The table below lists the transverse speed of sound, mean nearest-neighbour distance and longitudinal speed of sound of 12 crystals that contain cobalt, calculated with PET-OMat-S in UPET.

```
crystal     structure  transverse speed of sound (km/s)  mean nearest-neighbour distance (Å)  longitudinal speed of sound (km/s)
CoNiPd2          Cmmm                               2.7                                 2.64                               4.921
CoAuSn8          C222                               1.6                                 2.73                               3.091
TiVCo4Sn2      P4/mmm                               3.2                                 2.61                               5.752
Ta2Co3Ru3        Pmmm                               2.9                                 2.64                               5.463
TiMn2Co4Sb     P4/mmm                               3.2                                 2.55                               5.660
Fe2CoNi          P2/m                               2.8                                 2.43                               5.629
V2Co3PtSi2         Pm                               2.4                                 2.36                               5.195
Al2CoCu           R3m                               3.0                                 2.49                               5.747
CoNi2Pt          C2/m                               2.7                                 2.52                               4.912
CoPb2          I4/mcm                               1.4                                 2.88                               2.550
TaCo5            C2/m                               2.8                                 2.45                               5.247
CoAgAs4        P2_1/c                               2.4                                 2.39                               4.587
```

Ordering the crystals by transverse speed of sound shows that the longitudinal speed of sound mostly follows. Those with a higher transverse speed of sound usually have a higher longitudinal speed of sound. Against this tendency, CoNi2Pt has a higher transverse speed of sound than V2Co3PtSi2 (2.7 km/s and 2.4 km/s) but a lower longitudinal speed of sound (4.912 km/s and 5.195 km/s).